## Calculated shear modulus, longitudinal speed of sound and mean nearest-neighbour distance for crystals of four elements

The table below lists the shear modulus, longitudinal speed of sound and mean nearest-neighbour distance of 9 crystals of four elements, all calculated with PBE in the unnamed plane-wave code.

```
crystal,shear modulus (GPa),longitudinal speed of sound (km/s),mean nearest-neighbour distance (Å)
KNaH2S2 (Pm),5.4,3.209,1.8611
ScAl3Ga2N6 (P3m1),87.8,8.369,1.9338
SrAg4PbO4 (C2),10.9,2.665,2.1389
Ba2NaRuO6 (Fm-3m),41.1,4.895,2.1420
SrCaSn2O6 (P4/mmm),83.5,6.765,2.2056
Ga4SbAsP2 (Amm2),39.9,4.942,2.4491
Na2Li4MnCl8 (I4/mmm),12.5,4.304,2.6214
Y2NiPtSb2 (P-4m2),50.5,4.441,2.7938
NaSc2CuTe4 (P4/mmm),25.6,3.961,2.9363
```

The longitudinal speeds of sound and shear moduli broadly follow each other: where the longitudinal speed of sound is higher, the shear modulus is mostly higher too. One departure concerns Ga4SbAsP2 and Y2NiPtSb2. The longitudinal speed of sound is 4.942 km/s for Ga4SbAsP2 and 4.441 km/s for Y2NiPtSb2, while the shear modulus is 39.9 GPa and 50.5 GPa respectively, so the shear modulus of Ga4SbAsP2 is lower despite the higher longitudinal speed of sound. For the 4 entries that contain sodium, the shear modulus averages 21.2 GPa. The corresponding mean for the other entries is 54.5 GPa. Among the crystals listed, ScAl3Ga2N6 has the highest shear modulus, at 87.8 GPa, while KNaH2S2 has the lowest, at 5.4 GPa.